## Electron affinity, ionisation energy and surface energy across films that contain zirconium

Calculated electron affinity, ionisation energy and surface energy for 14 films that contain zirconium follow. Method: PBEsol, program: unnamed code.

```
crystal	crystal structure	film	electron affinity (eV)	ionisation energy (eV)	surface energy (J/m²)
ZrHfC2(10-10)	R-3m	3.8 Å	3.3	3.6	3.021
ZrSiC2(10-10)	P6_3mc	8.6 Å	2.9	3.2	1.296
ScZrTaO6(100)	P4_2nm	9.6 Å	4.2	7.7	1.169
ZrO2(100)	P4_2/nmc	7.2 Å	2.5	5.9	1.104
Sr2ZrTiO6(100)	I4/m	11.2 Å	3.1	6.2	1.097
ZrTiO4(001)	P2/c	7.6 Å	3.7	6.2	1.096
ZrSiO4(001)	I4_1/a	7.8 Å	3.3	7.4	1.085
ZrGeO4(010)	Cmmm	13.4 Å	6.1	7.4	1.070
ZrSeO(001)	P2_13	5.8 Å	3.4	5.3	1.068
ZrSO(100)	P4/nmm	10.7 Å	4.4	5.9	1.011
ZrHfO4(100)	I-4m2	8.0 Å	2.8	6.8	1.000
Ba2ZrO4(100)	I4/mmm	10.4 Å	1.1	3.8	0.912
Li2MgZrO4(100)	I-4m2	4.2 Å	1.5	5.4	0.861
ZrInAgTe3(010)	P2_1/m	4.1 Å	4.4	5.4	0.335
```

Of all entries, ZrHfC2(10-10) shows the highest surface energy (3.021 J/m²) and ZrInAgTe3(010) the lowest (0.335 J/m²). Sorting by surface energy gives no recognisable pattern in electron affinity. Mean surface energy: 1.043 J/m² for the 11 crystals that contain oxygen, 1.551 J/m² for the rest.